The 17 films with (010) faces in the table were treated with PBEsol in VASP 6.6.1, and their ionisation energy, surface energy and mean nearest-neighbour distance are given as calculated.

```
crystal           crystal structure    film  ionisation energy (eV)  surface energy (J/m²)  mean nearest-neighbour distance (Å)
BeCd4Te3Se2(010)                 Cm   6.5 Å                     5.5                  0.322                                 2.52
Cd5Se2S3(010)                    Cm   4.2 Å                     5.9                  0.323                                 2.48
Mg2ZnHgSe4(010)                  Cm   6.3 Å                     5.9                  0.368                                 2.48
Al2CdSnSb4(010)                  Cm   4.5 Å                     5.0                  0.441                                 2.67
In3Sb2P(010)                   Imm2  20.1 Å                     4.6                  0.446                                 2.64
Na2SO4(010)                    Fddd   7.3 Å                     6.3                  0.447                                 1.72
GaCuSeS(010)                     Cc   7.7 Å                     5.3                  0.459                                 2.26
MgGeAs2(010)                 Pna2_1  12.6 Å                     5.2                  0.535                                 2.45
GaIn2As3(010)                  Imm2  12.6 Å                     4.8                  0.573                                 2.52
ZrO2(010)                      Pnma   8.0 Å                     7.3                  0.608                                 1.96
AlGa2InP4(010)                   Cm   9.8 Å                     5.4                  0.731                                 2.36
Nb2O5(010)                     Pmmn   6.4 Å                     5.8                  0.737                                 1.87
Mg2ZnO3(010)                   Immm   4.2 Å                     5.1                  0.925                                 2.10
LaYO3(010)                   P2_1/m   7.5 Å                     4.3                  1.169                                 2.21
ScAlN2(010)                    Pmmn   8.7 Å                     4.0                  1.170                                 2.08
HfO2(010)                    P2_1/c   7.7 Å                     3.8                  2.700                                 2.00
AlBN2(010)                   Pmc2_1  10.0 Å                     5.3                  2.922                                 1.66
```

The mean nearest-neighbour distance broadly decreases as the surface energy increases across the table. One departure from this trend concerns LaYO3(010) and Na2SO4(010). Although the surface energy of LaYO3(010) is higher (1.169 J/m² versus 0.447 J/m²), its mean nearest-neighbour distance is larger (2.21 Å versus 1.72 Å).